Data brief: mean nearest-neighbour distance, lattice parameter c and density of states near the Fermi level of crystals with the rutile structure that contain oxygen

Using VASP, PBEsol calculations were carried out for 16 crystals with the rutile structure that contain oxygen. The table holds their calculated mean nearest-neighbour distance, lattice parameter c and density of states near the Fermi level.

\begin{tabular}{lrrr}
\hline
crystal & mean nearest-neighbour distance (Å) & c (Å) & DOS within 0.2 eV of the Fermi level (states/eV per atom) \\
\hline
ReO2 & 1.95 & 2.680 & 0.631 \\
VO2 & 1.91 & 2.806 & 0.504 \\
MnO2 & 1.87 & 2.832 & 0.245 \\
NbO2 & 2.01 & 2.887 & 0.507 \\
CrO2 & 1.88 & 2.890 & 0.253 \\
RhO2 & 1.94 & 3.079 & 0.593 \\
RuO2 & 1.93 & 3.094 & 0.573 \\
PdO2 & 1.96 & 3.154 & 0.763 \\
MoO2 & 1.99 & 3.162 & 0.526 \\
IrO2 & 1.96 & 3.165 & 0.477 \\
PtO2 & 1.98 & 3.204 & 0.510 \\
SbO2 & 2.13 & 3.344 & 0.321 \\
TeO2 & 2.16 & 3.389 & 0.051 \\
BiO2 & 2.22 & 3.532 & 0.380 \\
AgO2 & 1.70 & 3.981 & 0.328 \\
NaO2 & 1.63 & 4.653 & 1.580 \\
\hline
\end{tabular}

The density of states near the Fermi level was highest for NaO2, with 1.580 states/eV per atom, and lowest for TeO2, with 0.051 states/eV per atom. Across the entries, the mean nearest-neighbour distance and the density of states near the Fermi level varied without a clear pattern between them.